Calculated minimum direct gap, formation energy and effective electron mass for crystals that contain barium

Each row of the table is one of 11 crystals that contain barium, and the columns give the minimum direct gap, formation energy and effective electron mass. All values come from calculations with PW91, run in SIESTA. Calculations of this kind do not show whether all of these crystals can be made, and some of them exist only on paper.

| crystal | structure | minimum direct gap (eV) | formation energy (eV/atom) | electron mass (mₑ) |
|---|---|---|---|---|
| Ba2SrHf3O9 | P4/mmm | 3.828 | -3.5295 | 0.473 |
| BaCaTi2O6 | P4mm | 1.966 | -3.3590 | 0.639 |
| BaTiO3 | cubic perovskite | 1.886 | -3.3031 | 0.585 |
| BaZrAl2O6 | P4/mmm | 2.091 | -3.1092 | 0.618 |
| BaZr2PbO6 | Pmm2 | 3.468 | -3.1007 | 0.663 |
| BaZr2SnO6 | Pmm2 | 3.129 | -3.0731 | 0.742 |
| Ba2GePbF12 | C2/m | 2.586 | -2.9781 | 1.349 |
| Ba2HfPbO6 | Fm-3m | 1.583 | -2.6133 | 0.278 |
| Ba2TiPbO6 | Fm-3m | 1.008 | -2.4895 | 0.345 |
| Ba4GeTe4Se | R3m | 0.862 | -1.5584 | 0.347 |
| BaAu2O4 | I4_1/a | 1.376 | -1.1702 | 2.374 |

Ba2SrHf3O9 has the largest minimum direct gap in this set, 3.828 eV, while Ba4GeTe4Se has the smallest, 0.862 eV. Crystals with a larger minimum direct gap mostly have a lower formation energy, though not in every case. Compare BaZr2PbO6 with BaCaTi2O6. Although BaZr2PbO6 has the larger minimum direct gap (3.468 eV, against 1.966 eV for BaCaTi2O6), its formation energy of -3.1007 eV/atom is higher than the -3.3590 eV/atom of BaCaTi2O6. If the table is split into the 3 crystals that contain zirconium and the rest, the mean minimum direct gap is 2.896 eV for the first group and 1.887 eV for the second.